The ionisation energy, electron affinity and minimum direct gap listed here for 6 films with (11-20) faces are calculated values. We obtained them with PBEsol+D3 in SIESTA 5.4.2. Before these calculations, all structures had been relaxed with r2SCAN.

| crystal | crystal structure | film | ionisation energy (eV) | electron affinity (eV) | minimum direct gap (eV) |
|---|---|---|---|---|---|
| GaInAs2(11-20) | R3m | 12.5 Å | 4.8 | 4.02 | 0.821 |
| MgCdAsCl(11-20) | P3m1 | 6.6 Å | 5.0 | 4.34 | 0.675 |
| In2AsP(11-20) | R3m | 6.3 Å | 5.1 | 4.48 | 0.864 |
| Mg2Cd3Te5(11-20) | R3m | 4.6 Å | 5.7 | 3.12 | 2.551 |
| Zn3Hg2SeS4(11-20) | R3m | 5.9 Å | 6.0 | 3.96 | 2.029 |
| KBrO3(11-20) | R3m | 14.8 Å | 6.4 | 2.49 | 3.887 |

The highest ionisation energy here is that of KBrO3(11-20), 6.4 eV, and the lowest is that of GaInAs2(11-20), 4.8 eV. As a rule, the minimum direct gap is larger where the ionisation energy is higher. This is a tendency, not a strict law. Compare MgCdAsCl(11-20) with GaInAs2(11-20). Although MgCdAsCl(11-20) has the higher ionisation energy (5.0 eV, against 4.8 eV), its minimum direct gap of 0.675 eV is smaller than the 0.821 eV of GaInAs2(11-20). Averaging the ionisation energy over the 3 crystals that contain arsenic gives 5.0 eV. The same average over the other crystals gives 6.0 eV.